## Results for crystals of space group Fd-3m: volume per atom and maximum atomic spin moment

We report the calculated volume per atom and maximum atomic spin moment of 12 crystals of space group Fd-3m. All values come from PBE+U runs in VASP 6.6.1.

| crystal | volume per atom (Å³) | max. spin moment of an atom (μB) |
|---|---|---|
| LiFeO2 | 9.38 | 4.28 |
| V2Ir2O7 | 10.66 | 1.96 |
| Mn2In2O7 | 10.95 | 3.19 |
| Co2Ru2O7 | 10.97 | 2.68 |
| V2In2O7 | 11.31 | 1.00 |
| Zn2Ni2OF6 | 11.36 | 1.83 |
| Mn2Os2O7 | 11.72 | 4.61 |
| Mg2Mn2OF6 | 11.76 | 4.68 |
| Mg2Fe2OF6 | 11.79 | 3.78 |
| Mn2Sn2O7 | 12.22 | 4.41 |
| V2Bi2O7 | 12.60 | 1.06 |
| Ni2Pb2OF6 | 14.68 | 1.84 |

Across these crystals, the maximum atomic spin moment does not follow the volume per atom in any evident way. At the extremes of volume per atom lie Ni2Pb2OF6, with 14.68 Å³, and LiFeO2, with 9.38 Å³. Averaged over the 4 crystals that contain fluorine, the volume per atom is 12.40 Å³. The remaining crystals average 11.23 Å³.